## Table of lattice parameter c and formation energy for a set of crystals of space group Pmn2_1 that contain nitrogen

For this screening we calculated the lattice parameter c and formation energy of 8 crystals of space group Pmn2_1 that contain nitrogen using PET-MAD-S 1.6 as implemented in UPET 0.3.1, and the results are collected in the table.

```
crystal  c (Å)  formation energy (eV/atom)
AlBN2    4.488                     -1.1993
VWCN     4.907                     -0.6811
Nb2VN3   5.003                     -1.3317
GaAlN2   5.088                     -1.1623
TaWCN    5.097                     -0.6632
NbWCN    5.120                     -0.6361
GaInN2   5.408                     -0.3504
GaBSbN   5.759                      0.0259
```

The lattice parameter c and the formation energy follow each other fairly well. A larger lattice parameter c usually means a higher formation energy. Not every crystal fits, though. Nb2VN3 has a lattice parameter c of 5.003 Å against 4.488 Å for AlBN2, but its formation energy, at -1.3317 eV/atom, is lower than the -1.1993 eV/atom of AlBN2.

Moving down a group does not change the lattice parameter c in one direction here: VWCN 4.907 Å, NbWCN 5.120 Å, TaWCN 5.097 Å. The lattice parameter c spans from 4.488 Å for AlBN2 up to 5.759 Å for GaBSbN. Whether all of these crystals can be made is not something calculations of this kind can answer. Some exist only on paper.